### Poisson's ratio, Debye temperature, Young's modulus and density of states near the Fermi level across a set of crystals of two elements

Each row of the table is one of 15 crystals of two elements. The columns hold Poisson's ratio, Debye temperature, Young's modulus and density of states near the Fermi level. These were obtained from calculations with PBEsol in VASP.

\begin{tabular}{lrrrr}
\hline
crystal & Poisson's ratio & elastic Debye temperature (K) & Young's modulus (GPa) & DOS within 0.2 eV of the Fermi level (states/eV per atom) \\
\hline
TiMo (CsCl type) & 0.4635 & 182.38 & 41 & 1.67 \\
SnPb (P4/mmm) & 0.3978 & 120.83 & 32 & 0.59 \\
NiCu3 (Cu3Au type) & 0.3516 & 379.41 & 161 & 0.52 \\
CaHg2 (P6/mmm) & 0.3064 & 164.88 & 54 & 0.49 \\
CuSe2 (Pnnm) & 0.3392 & 265.08 & 78 & 0.48 \\
SiGe (rock salt) & 0.3583 & 316.92 & 78 & 0.43 \\
Mg3Al (Cu3Au type) & 0.2753 & 423.23 & 63 & 0.40 \\
BaSi2 (P-3m1) & 0.2270 & 335.37 & 93 & 0.38 \\
Al3Ag (Cmmm) & 0.3466 & 339.47 & 86 & 0.35 \\
CdSe (rock salt) & 0.3137 & 244.46 & 81 & 0.33 \\
Cu2Sb (P4/nmm) & 0.3265 & 295.69 & 114 & 0.29 \\
AgAu3 (Cu3Au type) & 0.4112 & 174.79 & 86 & 0.26 \\
Al2Au (CdI2 type) & 0.3067 & 303.28 & 118 & 0.26 \\
TiS (WC type) & 0.2107 & 666.78 & 272 & 0.19 \\
LaP (rock salt) & 0.2529 & 327.34 & 116 & 0.13 \\
\hline
\end{tabular}

Of all crystals in the table, TiS has the highest Young's modulus, with 272 GPa. SnPb has the lowest, with 32 GPa. Crystals with a higher Young's modulus mostly have a lower density of states near the Fermi level. The tendency does not hold for every pair. For NiCu3, the Young's modulus is higher than for CdSe (161 GPa and 81 GPa), but the density of states near the Fermi level is higher (0.52 states/eV per atom and 0.33 states/eV per atom).